## Gap between filled and empty levels, maximum atomic spin moment and substitution energy across silicon-doped crystals that contain nitrogen

Below are gap between filled and empty levels, maximum atomic spin moment and substitution energy of 14 silicon-doped crystals that contain nitrogen, calculated with r2SCAN using VASP.

| crystal | crystal structure | defect | gap between filled and empty levels (eV) | max. spin moment of an atom (μB) | substitution energy (eV) |
|---|---|---|---|---|---|
| AlBN2 | Pmc2_1 | Si-doped, cell of 64 atoms | 1.435 | 0.084 | 1.6 |
| CuCSN | P6_3mc | Si-doped, cell of 32 atoms | 0.000 | 0.124 | 3.4 |
| Li3BN2 | P4_2/mnm | Si-doped, cell of 24 atoms | 0.799 | 0.143 | 3.0 |
| ZnN2O6 | Pa-3 | Si-doped, cell of 36 atoms | 0.000 | 0.157 | -4.4 |
| YSc5In2N8 | R3m | Si-doped, cell of 48 atoms | 0.301 | 0.169 | 5.8 |
| InN | wurtzite | Si-doped, cell of 36 atoms | 0.000 | 0.172 | 3.4 |
| SrMg2N2 | P4mm | Si-doped, cell of 40 atoms | 0.479 | 0.185 | 2.6 |
| AlGa7N8 | Cm | Si-doped, cell of 48 atoms | 0.419 | 0.193 | 6.1 |
| Ga2In3N5 | R3m | Si-doped, cell of 30 atoms | 0.000 | 0.198 | 3.8 |
| Y2Sc3N5 | Immm | Si-doped, cell of 30 atoms | 0.000 | 0.207 | 6.9 |
| Al3GaIn2N6 | P3m1 | Si-doped, cell of 36 atoms | 0.000 | 0.213 | 5.5 |
| YScInN3 | I4mm | Si-doped, cell of 30 atoms | 0.276 | 0.225 | 4.4 |
| YN | P6_3/mmc | Si-doped, cell of 48 atoms | 0.630 | 0.227 | 6.1 |
| NaNO3 | R-3c | Si-doped, cell of 30 atoms | 0.151 | 0.254 | -4.0 |

The gap between filled and empty levels averages 0.618 eV over the 3 crystals that contain aluminium and 0.240 eV over the rest. Here the maximum atomic spin moment and the gap between filled and empty levels look unrelated. Only neutral defects are considered, and their energies assume atoms are exchanged with the pure elements.